We used the unnamed code with PBE to calculate the density, volume per atom and formation energy of 9 crystals of space group P-6m2. The table shows the values.

```
crystal      density (g/cm³)  volume per atom (Å³)  formation energy (eV/atom)
Cs3Ag3Bi2                5.4                  43.7                      0.1457
Rb3Ag3Bi2                5.5                  37.8                      0.0787
GaTl6Sb                  9.6                  30.5                      0.0470
ScCdSi                   5.4                  19.1                     -0.2546
Cu5Sn3                   8.0                  17.4                      0.1335
ZrPd6Si3Ge3              8.2                  16.1                     -0.3790
La2ScGaO6                5.5                  14.9                     -3.0118
Ni3CuSn2                 9.1                  14.5                     -0.0533
MgZnO2                   4.4                  11.6                     -2.0030
```

Cs3Ag3Bi2 has the largest volume per atom, at 43.7 Å³, and MgZnO2 the smallest, at 11.6 Å³. Crystals with a higher formation energy mostly have a larger volume per atom as well. An exception is Cu5Sn3. Its formation energy is higher than that of GaTl6Sb (0.1335 eV/atom against 0.0470 eV/atom), but its volume per atom is smaller: 17.4 Å³ against 30.5 Å³.